This data set holds 15 crystals of the NiAs type with their mean nearest-neighbour distance and lattice parameter c, all calculated with PET-OMAD-S using UPET.

```
crystal  mean nearest-neighbour distance (Å)  c (Å)
NiSb                                    2.57  5.081
ZrC                                     2.33  5.210
GaSi                                    2.62  5.614
RhSn                                    2.66  5.687
MgS                                     2.60  6.158
TiSb                                    2.77  6.176
GaSb                                    2.86  6.729
LiI                                     2.94  6.848
ZrSi                                    2.73  6.964
HgTe                                    3.03  7.422
PbTe                                    3.24  7.795
ZrTe                                    2.90  7.842
TiSi                                    2.64  8.212
SbTe                                    3.13  8.557
AlAg                                    2.77  8.828
```

- PbTe came out with the largest mean nearest-neighbour distance (3.24 Å), while ZrC had the smallest (2.33 Å).
- Where the mean nearest-neighbour distance was larger, the lattice parameter c was mostly larger too.
- Not every pair followed it. GaSb had a larger mean nearest-neighbour distance than TiSi (2.86 Å against 2.64 Å), but a lattice parameter c of 6.729 Å, which was smaller than the 8.212 Å of TiSi.
- A close match in mean nearest-neighbour distance (2.66 Å for RhSn, 2.64 Å for TiSi) did not carry over to the lattice parameter c, which was 5.687 Å and 8.212 Å respectively.